Table of maximum shift of a host atom, outward shift of the neighbours and maximum gap near the Fermi level for tellurium vacancies in crystals that contain sulfur

The following table holds the maximum shift of a host atom, outward shift of the neighbours and maximum gap near the Fermi level of 8 tellurium vacancies in crystals that contain sulfur. Each value was obtained from a PBE+D3(BJ) calculation in VASP 6.6.1.

```
crystal,crystal structure,defect,max. shift of a host atom (Å),mean outward shift of neighbours (Å),max. gap near the Fermi level (eV)
W2TeS3,P3m1,"Te vacancy, cell of 23 atoms",0.122,-0.1,0.407
WMoTe2S2,P3m1,"Te vacancy (next to 3 W), cell of 23 atoms",0.123,-0.1,0.214
In4Te2SeS,P3m1,"Te vacancy (site 2 of 2), cell of 31 atoms",0.355,-0.3,0.216
WMo3Te2Se3S3,Pm,"Te vacancy (next to 1 Mo and 2 W), cell of 23 atoms",0.116,-0.1,0.456
In4TeSe2S,P3m1,"Te vacancy, cell of 31 atoms",0.366,-0.3,0.372
BiSbTe2S,Cm,"Te vacancy (site 1 of 4), cell of 29 atoms",0.511,-0.2,0.427
Bi3SbTe5S,Pm,"Te vacancy (site 5 of 5), cell of 29 atoms",0.359,-0.1,0.248
Al4TeSe2S,P3m1,"Te vacancy, cell of 31 atoms",0.385,-0.4,0.676
```

The maximum shift of a host atom is largest for the Te vacancy in BiSbTe2S (0.511 Å). It is smallest for the Te vacancy in WMo3Te2Se3S3 (0.116 Å). Where the outward shift of the neighbours is larger, the maximum shift of a host atom is usually smaller. One exception is the Te vacancy in BiSbTe2S. Its outward shift of the neighbours of -0.2 Å exceeds the -0.3 Å of the Te vacancy in In4Te2SeS, but its maximum shift of a host atom (0.511 Å) is larger than that of the Te vacancy in In4Te2SeS (0.355 Å). Of the crystals in the table, 3 contain tungsten. Their maximum shift of a host atom averages 0.120 Å, against 0.395 Å for the others.